For 12 crystals of space group R3 that contain bromine, the lattice parameter a, net spin moment per atom and formation energy below were calculated with rev-vdW-DF2 in VASP 6.6.1.

```
crystal     a (Å)  net moment per atom (μB)  formation energy (eV/atom)
CrFeI3Br3   6.677                      0.25                      −0.706
MnFeBr6     6.378                      0.12                      −0.788
NiSnBr6     6.513                      0.25                      −0.793
CrFeBr6     6.363                      1.00                      −0.835
CrRuBr3Cl3  6.140                      0.25                      −0.859
CrNiBr3Cl3  6.079                      0.25                      −0.867
VFeBr6      6.370                      0.76                      −0.902
CrCoBr3Cl3  6.037                      0.38                      −0.931
CrFeBr3Cl3  6.208                      0.25                      −0.956
MnCrBr3Cl3  6.170                      0.12                      −1.057
Cr2Br3Cl3   6.151                      0.75                      −1.146
CrFeBr3F3   5.901                      0.25                      −1.547
```

CrFeI3Br3 has the largest lattice parameter a in the table (6.677 Å), and CrFeBr3F3 has the smallest (5.901 Å). Crystals with a higher formation energy mostly have a larger lattice parameter a. One exception: CrRuBr3Cl3 has a higher formation energy than CrFeBr3Cl3 (−0.859 eV/atom against −0.956 eV/atom), while its lattice parameter a is smaller (6.140 Å against 6.208 Å).